This section collects density of states near the Fermi level and change in volume per atom for 12 point defects in crystals that contain carbon. The values are results of PBEsol calculations carried out with the unnamed code.

```
crystal,crystal structure,defect,DOS within 0.4 eV of the Fermi level (states/eV per atom),change in volume (%)
Hf3Nb2C5,R-3m,16.7% Sc,0.260,-0.045
GeSn2C,P-4m2,"Sb-doped, cell of 32 atoms",0.209,0.448
Hf4TiC5,R-3m,20% B,0.184,2.243
Ti3Ta3Al2C4,P-3m1,"Nb-doped, cell of 48 atoms",0.308,0.052
Ti4NbAl2C3,R3m,6.25% V,0.346,-0.846
TaC,rock salt,6.25% Al,0.320,-0.712
Nb2C,CdI2 type,"P-doped, −1% biaxial strain in the (0001) plane, cell of 27 atoms",0.486,1.098
Ti3W3C5,Cm,"Hf-doped, cell of 33 atoms",0.355,1.313
MoSi7C8,R3m,12.5% N,0.218,-0.934
HfNbCN,R3m,"O-doped, cell of 28 atoms",0.345,-0.018
Ta3CN2,Cm,"O-doped, cell of 36 atoms",0.368,0.097
Mo2C,P-31m,"Mn-doped, cell of 27 atoms",0.655,-0.990
```

Comparing the density of states near the Fermi level with the change in volume per atom across the table reveals no consistent pattern. Of all entries, Hf4TiC5 with 20% B shows the lowest density of states near the Fermi level, 0.184 states/eV per atom, and Mn-doped Mo2C the highest, 0.655 states/eV per atom.